## Calculated volume per atom and net spin moment per atom of crystals of space group R-3m

Below you will find 11 crystals of space group R-3m, each with its volume per atom and net spin moment per atom. These numbers were calculated, not measured: the method is PBE+U, and the program is VASP.

| crystal | volume per atom (Å³) | net moment per atom (μB) |
|---|---|---|
| Li3Cr3NiO8 | 9.59 | 0.60 |
| MnCo2Ni3O8 | 10.28 | 0.07 |
| Ca2Mg2MnO5 | 11.69 | 0.00 |
| ZrMn6O8 | 12.31 | 0.00 |
| Gd2Ga2Co15 | 13.09 | 0.35 |
| Mn4CdO8 | 13.26 | 1.08 |
| Rb4ZnFe3F12 | 16.05 | 0.60 |
| Cs2Ni3SnF12 | 16.81 | 0.11 |
| FeAg5F8 | 17.31 | 0.36 |
| Rb2Fe3SnF12 | 17.70 | 0.22 |
| Sr4GdGa9 | 23.85 | 0.56 |

For this set of crystals, there is no clear link between the volume per atom and the net spin moment per atom. Gd2Ga2Co15 and Mn4CdO8 are close in volume per atom, 13.09 Å³ against 13.26 Å³, yet they differ clearly in net spin moment per atom, 0.35 μB against 1.08 μB.